## Crystals that contain zirconium: mean nearest-neighbour distance, Young's modulus and maximum zone-centre phonon frequency without LO shift

This entry holds the mean nearest-neighbour distance, Young's modulus and maximum zone-centre phonon frequency without LO shift of 9 crystals that contain zirconium, as calculated with PET-MAD-S 1.6 in UPET 0.3.1.

```
crystal             mean nearest-neighbour distance (Å)  Young's modulus (GPa)  max. phonon at Γ, no LO shift (cm⁻¹)
CaZrIn10Rh2 (Pmmm)                                2.855                     86                                205.33
ZrN (NiAs type)                                   2.294                    405                                629.24
ZrHf3N4 (I4/mmm)                                  2.262                    325                                514.00
Zr2MoCN2 (P3m1)                                   2.212                    312                                640.61
ZrTi7N4 (Amm2)                                    2.069                    261                                633.69
Zr3CN2 (Immm)                                     2.306                    375                                551.29
ZrVSi2 (P2_1/m)                                   2.498                    244                                449.36
ZrTiSi2Ge2 (F222)                                 2.635                    191                                371.88
ZrNbSi4 (Amm2)                                    2.539                    215                                445.99
```

ZrN has the highest Young's modulus here, at 405 GPa, and CaZrIn10Rh2 the lowest, at 86 GPa. In most pairs of crystals, the one with the higher Young's modulus also has the higher maximum zone-centre phonon frequency without LO shift. ZrN and Zr2MoCN2 go against this tendency. ZrN has the higher Young's modulus (405 GPa against 312 GPa), yet its maximum zone-centre phonon frequency without LO shift is lower (629.24 cm⁻¹ against 640.61 cm⁻¹). Averaged over the 5 crystals that contain nitrogen, the Young's modulus is 336 GPa. For the rest it is 184 GPa.